**Crystals that contain molybdenum and their c-axis Drude plasma energy, basal-plane product of resistivity and mean free path and longitudinal speed of sound**

The table below covers 13 crystals that contain molybdenum. The c-axis Drude plasma energy, basal-plane product of resistivity and mean free path and longitudinal speed of sound in it were calculated with r2SCAN, using the unnamed code.

| crystal | structure | c-axis Drude plasma energy (eV) | basal-plane product of resistivity and mean free path (×10⁻¹⁶ Ω m²) | longitudinal speed of sound (km/s) |
|---|---|---|---|---|
| MoB2 | P6/mmm | 9.10 | 5.5 | 8.6 |
| MoN | WC type | 8.55 | 6.2 | 8.2 |
| ZrMoN2 | P-6m2 | 2.29 | 16.8 | 7.7 |
| AlCo2Mo | P4/mmm | 4.44 | 11.7 | 7.2 |
| WMoSi2Ge2 | P4/mmm | 2.71 | 60.0 | 6.8 |
| Ti2Mo2CN | I-4m2 | 3.25 | 10.8 | 6.6 |
| TiTaMoP3 | P3m1 | 2.26 | 33.5 | 6.6 |
| WMoB | P3m1 | 6.53 | 12.3 | 6.4 |
| MoSiAs | P4/nmm | 3.74 | 11.8 | 6.4 |
| TiAlMo2 | P4/mmm | 6.43 | 18.5 | 6.3 |
| Ti2RuMo | P4/mmm | 6.16 | 6.3 | 6.2 |
| TaMo2 | P-3m1 | 7.69 | 8.4 | 5.5 |
| Ti3Cu2Mo | P4/mmm | 3.71 | 7.8 | 5.4 |

For longitudinal speed of sound, the two ends are MoB2 at 8.6 km/s and Ti3Cu2Mo at 5.4 km/s. If you try to match c-axis Drude plasma energy against longitudinal speed of sound, nothing systematic comes out here. The 3 crystals that contain nitrogen have a mean longitudinal speed of sound of 7.5 km/s, and the rest have one of 6.5 km/s.

Some of these crystals exist only on paper, and calculations like these cannot tell us which of them can be made.